The following table holds the volume per atom, density and formation energy of 8 crystals of space group P4/mmm that contain oxygen. Each value was obtained from a PBE calculation in Quantum ESPRESSO 7.5. PBE usually gives volumes slightly larger than measured. The densities it gives are therefore slightly too low. A calculation of this kind does not prove that a crystal can be made. Some of the crystals here exist only on paper.

<table>
<tr><th>crystal</th><th>volume per atom (Å³)</th><th>density (g/cm³)</th><th>formation energy (eV/atom)</th></tr>
<tr><td>SrHfAl2O6</td><td>10.3</td><td>6.73</td><td>-2.892</td></tr>
<tr><td>La3Al2RuO9</td><td>11.6</td><td>6.81</td><td>-2.821</td></tr>
<tr><td>TiAu2MoO6</td><td>12.1</td><td>8.69</td><td>-1.264</td></tr>
<tr><td>BaRu2PbO6</td><td>13.0</td><td>8.23</td><td>-1.324</td></tr>
<tr><td>Ba2TiRuO6</td><td>13.1</td><td>6.61</td><td>-2.422</td></tr>
<tr><td>Zr2AuSbO6</td><td>13.9</td><td>7.12</td><td>-1.945</td></tr>
<tr><td>CaIrSO2</td><td>15.6</td><td>6.31</td><td>-1.079</td></tr>
<tr><td>CaOsSeO2</td><td>16.8</td><td>6.76</td><td>-1.112</td></tr>
</table>

Among these crystals, CaOsSeO2 reaches the largest volume per atom. The crystal with the smallest volume per atom is SrHfAl2O6. The formation energy broadly follows the volume per atom. Compare Ba2TiRuO6 with TiAu2MoO6. The volume per atom is 13.1 Å³ for Ba2TiRuO6 and 12.1 Å³ for TiAu2MoO6. The formation energy, however, is -2.422 eV/atom for Ba2TiRuO6 and -1.264 eV/atom for TiAu2MoO6, so it is lower for Ba2TiRuO6. BaRu2PbO6 and Ba2TiRuO6 match closely in volume per atom, at 13.0 Å³ and 13.1 Å³ respectively. Their formation energies, -1.324 eV/atom and -2.422 eV/atom, do not.